The surface energy, electron affinity, minimum direct gap and mean nearest-neighbour distance tabulated here were calculated for 14 films with (010) faces that contain nitrogen. The calculations used PBEsol and were run in the unnamed code.

<table>
<tr><th>crystal</th><th>crystal structure</th><th>film</th><th>surface energy (J/m²)</th><th>electron affinity (eV)</th><th>minimum direct gap (eV)</th><th>mean nearest-neighbour distance (Å)</th></tr>
<tr><td>KCSN(010)</td><td>Pbcm</td><td>13.1 Å</td><td>0.2</td><td>1.90</td><td>4.14</td><td>1.71</td></tr>
<tr><td>SrN6(010)</td><td>Fddd</td><td>8.6 Å</td><td>0.4</td><td>2.16</td><td>3.55</td><td>1.38</td></tr>
<tr><td>AlGa3P2N2(010)</td><td>Cm</td><td>3.5 Å</td><td>0.7</td><td>3.36</td><td>2.67</td><td>1.95</td></tr>
<tr><td>Al2In2PN3(010)</td><td>Cm</td><td>3.5 Å</td><td>0.9</td><td>3.77</td><td>2.18</td><td>1.92</td></tr>
<tr><td>AlAsN2O(010)</td><td>Cc</td><td>8.7 Å</td><td>1.6</td><td>4.27</td><td>2.14</td><td>1.73</td></tr>
<tr><td>La2SeNF(010)</td><td>C2/m</td><td>8.1 Å</td><td>0.8</td><td>2.10</td><td>1.81</td><td>2.39</td></tr>
<tr><td>Si2CN4(010)</td><td>P2_1/m</td><td>6.9 Å</td><td>1.9</td><td>4.33</td><td>0.91</td><td>1.53</td></tr>
<tr><td>Sc3GaIn2N6(010)</td><td>C2/m</td><td>14.4 Å</td><td>2.1</td><td>3.39</td><td>0.74</td><td>2.15</td></tr>
<tr><td>Sc4AlN5(010)</td><td>Immm</td><td>4.4 Å</td><td>1.2</td><td>2.86</td><td>0.73</td><td>2.09</td></tr>
<tr><td>Sc2GaInN4(010)</td><td>P2_1/m</td><td>7.9 Å</td><td>2.2</td><td>3.35</td><td>0.72</td><td>2.06</td></tr>
<tr><td>Al2GaIn3N6(010)</td><td>Cm</td><td>5.0 Å</td><td>1.7</td><td>4.49</td><td>0.63</td><td>1.90</td></tr>
<tr><td>Sc3AlN4(010)</td><td>C2/m</td><td>7.7 Å</td><td>2.9</td><td>2.92</td><td>0.57</td><td>2.03</td></tr>
<tr><td>Mg2TaN3(010)</td><td>C2/m</td><td>9.2 Å</td><td>3.1</td><td>4.08</td><td>0.54</td><td>2.05</td></tr>
<tr><td>Sc2AlInN4(010)</td><td>Cm</td><td>7.8 Å</td><td>2.4</td><td>3.55</td><td>0.51</td><td>2.05</td></tr>
</table>

At 4.14 eV, the minimum direct gap of KCSN(010) exceeds that of every other entry, and at 0.51 eV, the minimum direct gap of Sc2AlInN4(010) is below all the rest. Crystals with a larger minimum direct gap tend, on the whole, to have a lower surface energy. An exception is Si2CN4(010) compared with Sc4AlN5(010): although the minimum direct gap of Si2CN4(010) is larger (0.91 eV against 0.73 eV), its surface energy is higher (1.9 J/m² against 1.2 J/m²). Among the crystals that contain scandium, 5 in all, the mean minimum direct gap comes to 0.65 eV, whereas the other entries give a mean of 2.06 eV.